Below are formation energy and mean nearest-neighbour distance of 12 crystals of space group P4/mmm, all computed with LDA using GPAW.

```
crystal     formation energy (eV/atom)  mean nearest-neighbour distance (Å)
RbLiPb2Cl6                     -1.3780                                 2.97
Mg2SnPBr3                      -1.0184                                 2.75
Y6GaPbB2                       -0.3594                                 2.64
Ti2TaRu3                       -0.5990                                 2.63
Al2CuPt                        -0.6123                                 2.60
Y6GaPbC2                       -0.6189                                 2.58
Ag2ClF                         -0.6987                                 2.46
Al8CoNi3                       -0.4474                                 2.41
SrTaSeO2                       -2.3608                                 2.29
Sr2ZrTiO6                      -3.5737                                 2.11
TaAlPb2O6                      -2.5329                                 2.06
Mn6NiPtN2                      -0.3229                                 1.98
```

Across these crystals, the mean nearest-neighbour distance says little about the formation energy. With 2.97 Å, RbLiPb2Cl6 tops the table in mean nearest-neighbour distance. At the bottom is Mn6NiPtN2, with 1.98 Å.